**Crystals that contain palladium compared by density of states near the Fermi level and Fermi velocity**

This table covers 10 crystals that contain palladium. Its columns give the density of states near the Fermi level and Fermi velocity, computed with MS2 using GPAW 26.7.0. The structures were relaxed beforehand. That was done with PBEsol. Keep in mind that the mean atomic mass is not computed. It is fixed by the formula.

```
crystal,structure,DOS within 0.2 eV of the Fermi level (states/eV per atom),mean Fermi velocity (×10⁵ m/s),mean atomic mass (u)
Au2PdSn,Heusler,0.408,8.636,155
FeCoPdPt,Pmmm,0.416,5.414,104
LiPd2Ge,Heusler,0.445,7.184,73
Co3Pd,P-6m2,0.603,4.423,71
CoPd,Pmma,0.628,4.127,83
TiZnPd2,Heusler,0.677,4.131,82
TiHgPd2,Heusler,0.725,4.131,115
TiPd2Ir,Heusler,0.864,2.828,113
TiAgPd2,Heusler,0.865,3.960,92
Fe3Pd,Cu3Au type,1.021,3.220,68
```

In the table, Au2PdSn has the highest Fermi velocity. That value is 8.636 ×10⁵ m/s. At the other end sits TiPd2Ir, with 2.828 ×10⁵ m/s. Put the Fermi velocity next to the density of states near the Fermi level. Where the Fermi velocity is higher, the density of states near the Fermi level is mostly lower. Compare TiHgPd2 with CoPd. The Fermi velocity is 4.131 ×10⁵ m/s for TiHgPd2 and 4.127 ×10⁵ m/s for CoPd. The density of states near the Fermi level is 0.725 states/eV per atom for TiHgPd2 and 0.628 states/eV per atom for CoPd. So here the trend breaks, since the density of states near the Fermi level of TiHgPd2 is higher. Take the 4 crystals that contain titanium as one group. Their Fermi velocity averages 3.763 ×10⁵ m/s. Everything else averages 5.501 ×10⁵ m/s.